The table lists the electron affinity and band gap of 9 films that contain sulfur. All values were calculated with SCAN in VASP 6.6.1. The crystal structures were relaxed beforehand with PBEsol.

| crystal | crystal structure | film | electron affinity (eV) | band gap (eV) |
|---|---|---|---|---|
| ZnCd2SeS2(010) | Imm2 | 18.2 Å | 4.24 | 1.74 |
| PtS(101) | – | 9 Å, S at the surface | 5.04 | 0.51 |
| Mg2SeS(010) | Pmmn | 5.3 Å | 2.51 | 3.03 |
| ZnS(110) | – | 10 Å, S at the surface | 3.35 | 2.96 |
| Sn2TeS(11-20) | R-3m | 4.3 Å | 3.62 | 1.34 |
| Zn3Hg2SeS4(010) | Imm2 | 7.9 Å | 4.31 | 1.19 |
| Zr3S2O4(001) | – | 8 Å, S at the surface | 5.18 | 1.82 |
| Zn2Cd3Se2S3(11-20) | R3m | 6.1 Å | 3.84 | 2.20 |
| BaS2(010) | C2/c | 4.7 Å | 3.10 | 2.38 |

- The band gap is largest for Mg2SeS(010) (3.03 eV). It is smallest for PtS(101) (0.51 eV).
- The band gap and the electron affinity tend to move in opposite directions. A larger band gap mostly comes with a smaller electron affinity.
- One exception is Zr3S2O4(001) against Sn2TeS(11-20). Zr3S2O4(001) has the larger band gap (1.82 eV against 1.34 eV). Yet its electron affinity is larger: 5.18 eV against 3.62 eV.